# The band gap, volume per atom and density of crystals with the zinc-blende structure

Listed below are the band gap, volume per atom and density of 15 crystals with the zinc-blende structure, as calculated in CP2K 2026.2 with rev-vdW-DF2.

| crystal | band gap (eV) | volume per atom (Å³) | density (g/cm³) |
|---|---|---|---|
| AlP | 1.696 | 20.792 | 2.314 |
| AlN | 3.389 | 10.608 | 3.208 |
| TiC | 0.402 | 13.114 | 3.791 |
| TiGe | 0.217 | 24.911 | 4.016 |
| CuCl | 0.305 | 19.607 | 4.192 |
| InP | 0.318 | 26.377 | 4.589 |
| CuBr | 0.219 | 23.025 | 5.173 |
| PbS | 0.662 | 37.302 | 5.325 |
| CdSe | 0.374 | 29.618 | 5.365 |
| NbGe | 0.000 | 25.219 | 5.450 |
| NbC | 0.000 | 14.208 | 6.131 |
| GePb | 0.000 | 33.863 | 6.861 |
| MoC | 0.000 | 12.905 | 6.946 |
| TaC | 0.000 | 13.882 | 11.541 |
| WC | 0.000 | 12.839 | 12.665 |

On the whole, the density is lower where the band gap is larger. The tendency does not hold for PbS and TiGe. The band gap is 0.662 eV for PbS and 0.217 eV for TiGe, but the density of PbS, 5.325 g/cm³, is higher than the 4.016 g/cm³ of TiGe. A further exception is found for CdSe and CuCl. Although CdSe has the larger band gap (0.374 eV against 0.305 eV), its density of 5.365 g/cm³ is higher than that of CuCl, which is 4.192 g/cm³.